**Table of longitudinal speed of sound and lattice parameter b: crystals of space group Cmmm**

Values: longitudinal speed of sound and lattice parameter b of 7 crystals of space group Cmmm, obtained from PBE calculations run in Quantum ESPRESSO.

<table>
<tr><th>crystal</th><th>longitudinal speed of sound (km/s)</th><th>b (Å)</th></tr>
<tr><td>Sc2AlInN4</td><td>8.286</td><td>8.9821</td></tr>
<tr><td>Al3Cu</td><td>6.113</td><td>7.8422</td></tr>
<tr><td>BiVO4</td><td>5.800</td><td>7.1315</td></tr>
<tr><td>TiSnO4</td><td>7.637</td><td>6.7169</td></tr>
<tr><td>TiGeO4</td><td>8.508</td><td>6.5066</td></tr>
<tr><td>TiSiO4</td><td>10.158</td><td>6.3621</td></tr>
<tr><td>SiGeO4</td><td>9.350</td><td>6.2063</td></tr>
</table>

Where the lattice parameter b is larger, the longitudinal speed of sound tends to be lower. Compare Sc2AlInN4 and BiVO4: the lattice parameter b is 8.9821 Å against 7.1315 Å, so larger for Sc2AlInN4, but the longitudinal speed of sound of Sc2AlInN4, 8.286 km/s, is higher than the 5.800 km/s of BiVO4. Averaged over the 3 crystals that contain titanium, the longitudinal speed of sound is 8.768 km/s, against 7.387 km/s for the remainder.